**Calculated mean nearest-neighbour distance and density of crystals of space group I-4m2**

The table lists the mean nearest-neighbour distance and density of 16 crystals of space group I-4m2, calculated with MACE-MPA-0 in MACE 0.3.16. Unlike the other columns, the mean atomic mass requires no calculation beyond the formula.

| crystal | mean nearest-neighbour distance (Å) | density (g/cm³) | mean atomic mass (u) |
|---|---|---|---|
| GeBiSbSe4 | 2.85 | 6.27 | 102.8 |
| AlCuAg2 | 2.78 | 8.15 | 76.6 |
| In3AsN2 | 2.29 | 6.24 | 74.6 |
| NiCu2Ag | 2.65 | 9.23 | 73.4 |
| SiSn | 2.79 | 5.62 | 73.4 |
| ZnCd2S3 | 2.47 | 4.44 | 64.4 |
| LaNbS4 | 2.51 | 3.46 | 60.0 |
| Hf2WSiO8 | 1.85 | 7.97 | 58.1 |
| TiMoC | 2.07 | 6.62 | 51.9 |
| La3Ti2N3O4 | 2.16 | 6.36 | 51.5 |
| Zn2CdO3 | 2.05 | 5.84 | 48.5 |
| Si5Sn | 2.42 | 3.16 | 43.2 |
| MgZn2S3 | 2.38 | 3.29 | 41.9 |
| Al2GaP3 | 2.38 | 2.89 | 36.1 |
| Mg2CdO3 | 2.04 | 4.23 | 34.8 |
| ZrSi2SnO8 | 1.73 | 4.87 | 32.8 |

ZrSi2SnO8 marks the lower end of the mean nearest-neighbour distance values with 1.73 Å, and GeBiSbSe4 the upper end with 2.85 Å. Crystals with a higher mean atomic mass mostly have a larger mean nearest-neighbour distance as well. The tendency does not hold between Hf2WSiO8 and Al2GaP3: the mean atomic mass is 58.1 u for Hf2WSiO8 and 36.1 u for Al2GaP3, but the mean nearest-neighbour distance is 1.85 Å for Hf2WSiO8 and 2.38 Å for Al2GaP3, so Hf2WSiO8 has the smaller mean nearest-neighbour distance. The mean atomic mass hardly separates In3AsN2 (74.6 u) from SiSn (73.4 u), while the mean nearest-neighbour distance does: 2.29 Å against 2.79 Å.

Calculations of this kind do not show whether all of these crystals can be made, and some of them exist only on paper.